The table below lists maximum atomic spin moment and maximum shift of a host atom for 14 point defects in crystals that contain iron. All values were calculated with PBEsol in the unnamed code.

<table>
<tr><th>crystal</th><th>crystal structure</th><th>defect</th><th>max. spin moment of an atom (μB)</th><th>max. shift of a host atom (Å)</th></tr>
<tr><td>MgFe4GeO8</td><td>F-43m</td><td>O vacancy (next to 1 Ge), cell of 27 atoms</td><td>3.617</td><td>0.178</td></tr>
<tr><td>ScFeO3</td><td>R32</td><td>Sc vacancy, cell of 39 atoms</td><td>3.477</td><td>0.349</td></tr>
<tr><td>LiLa2FeO6</td><td>R-3</td><td>Fe-on-Li antisite, cell of 40 atoms</td><td>3.300</td><td>0.094</td></tr>
<tr><td>FeNi4Pd2Pt</td><td>P4mm</td><td>Ni vacancy (next to 4 Ni, 4 Pd and 4 Pt), cell of 31 atoms</td><td>2.940</td><td>0.013</td></tr>
<tr><td>SrLaFe2O6</td><td>R32</td><td>La-on-Fe antisite, cell of 40 atoms</td><td>2.756</td><td>0.487</td></tr>
<tr><td>FeCo3</td><td>P4/mmm</td><td>Fe vacancy, cell of 31 atoms</td><td>2.644</td><td>0.172</td></tr>
<tr><td>Fe2Ni</td><td>Immm</td><td>N interstitial, cell of 28 atoms</td><td>2.557</td><td>0.139</td></tr>
<tr><td>MnFe6Co</td><td>Amm2</td><td>Co-on-Fe antisite (site 4 of 4), cell of 32 atoms</td><td>2.332</td><td>0.010</td></tr>
<tr><td>FeGe</td><td>P2_13</td><td>Ge vacancy, cell of 31 atoms</td><td>1.802</td><td>0.198</td></tr>
<tr><td>FeSb2</td><td>I4/mcm</td><td>Sb-on-Fe antisite, cell of 24 atoms</td><td>1.790</td><td>0.206</td></tr>
<tr><td>LuFe2</td><td>cubic Laves</td><td>Lu-on-Fe antisite, cell of 24 atoms</td><td>1.662</td><td>0.113</td></tr>
<tr><td>FeNiB2</td><td>Amm2</td><td>B vacancy (site 1 of 2), cell of 23 atoms</td><td>0.715</td><td>0.080</td></tr>
<tr><td>FeAs2</td><td>Pnnm</td><td>Ar interstitial, cell of 25 atoms</td><td>0.580</td><td>1.503</td></tr>
<tr><td>FeP</td><td>Pnma</td><td>N interstitial, cell of 33 atoms</td><td>0.463</td><td>0.524</td></tr>
</table>

Maximum atomic spin moment and maximum shift of a host atom don't seem to be related here in any clear way. The Ar interstitial in FeAs2 comes out with the largest maximum shift of a host atom, 1.503 Å. At the other end is the Co-on-Fe antisite in MnFe6Co, with 0.010 Å.